The table lists 9 films that contain tin with their work function and mean nearest-neighbour distance, calculated with PBEsol in SIESTA 5.4.2.

```
crystal            crystal structure                     film  work function (eV)  mean nearest-neighbour distance (Å)
Hf5Sn6Pb4(0001)                    –  13 Å, Pb at the surface                3.83                                 2.95
K2Sn2BiAs(10-10)                   –   7 Å, Bi at the surface                2.87                                 2.95
LiMgSn(110)             half-Heusler                    4.5 Å                3.06                                 2.87
Hf5Si4Sn6(0001)                    –  13 Å, Si at the surface                3.66                                 2.77
Cu3Sn(100)                      Pmmn                    6.4 Å                4.62                                 2.60
Al3Cu5Sn2(110)                     –  10 Å, Sn at the surface                3.99                                 2.57
Al2Cu3Sn(11-20)                    –   8 Å, Sn at the surface                4.32                                 2.50
Ni4Au2SiSn(110)                    –   9 Å, Si at the surface                5.02                                 2.47
Ti3Sn3Te2S10(110)                  –   8 Å, Te at the surface                5.44                                 2.44
```

Crystals with a larger mean nearest-neighbour distance mostly have a smaller work function. The tendency does not hold for Hf5Sn6Pb4(0001) and LiMgSn(110). Although Hf5Sn6Pb4(0001) has the larger mean nearest-neighbour distance, 2.95 Å compared with 2.87 Å, its work function of 3.83 eV is larger than the 3.06 eV of LiMgSn(110).